Crystals that contain palladium and their Sommerfeld coefficients

The Sommerfeld coefficients of 17 crystals that contain palladium were computed with PBEsol+DMFT in w2dynamics 1.1.5 on the bands of Quantum ESPRESSO 7.5. The table collects the results. The crystal structures had been relaxed beforehand with r2SCAN. The DMFT results are for the paramagnetic state at 600 K. The mean atomic mass is not a calculated result. It follows from the formula.

| crystal | mean atomic mass (u) | Sommerfeld coefficient γ (mJ/(K²·mol of atoms)) |
|---|---|---|
| SrPd2Ge2 (I4/mmm) | 89.14 | 1.254 |
| NiPdSn4 (P4/mmm) | 106.66 | 1.186 |
| PdPt (R-3m) | 150.75 | 4.179 |
| NbPd (P4/nmm) | 99.66 | 2.226 |
| AgPd2Sn (P4/mmm) | 109.86 | 0.975 |
| Nb3Pd (Cmmm) | 96.28 | 2.296 |
| HfZnPd6 (P4/mmm) | 110.30 | 1.320 |
| LiPd2Sn (Heusler) | 84.62 | 0.820 |
| Co3Ni3Pd (R3m) | 65.61 | 19.043 |
| Pd3Sn (Cu3Au type) | 109.49 | 0.382 |
| CuAuPdSn2 (P3m1) | 120.87 | 0.781 |
| TaPd2 (I4/mmm) | 131.26 | 1.163 |
| TaPd8 (I4/mmm) | 114.70 | 0.853 |
| Pd3Pt (Cu3Au type) | 128.59 | 4.252 |
| AuPd2 (fluorite) | 136.60 | 3.908 |
| In7Au4Pd (P-43m) | 141.50 | 1.085 |
| HfTiPd6 (P4/mmm) | 108.11 | 0.827 |

Of all entries, Co3Ni3Pd has the largest Sommerfeld coefficient (19.043 mJ/(K²·mol of atoms)). Pd3Sn has the smallest (0.382 mJ/(K²·mol of atoms)). No clear relation between the Sommerfeld coefficient and the mean atomic mass is apparent in these data.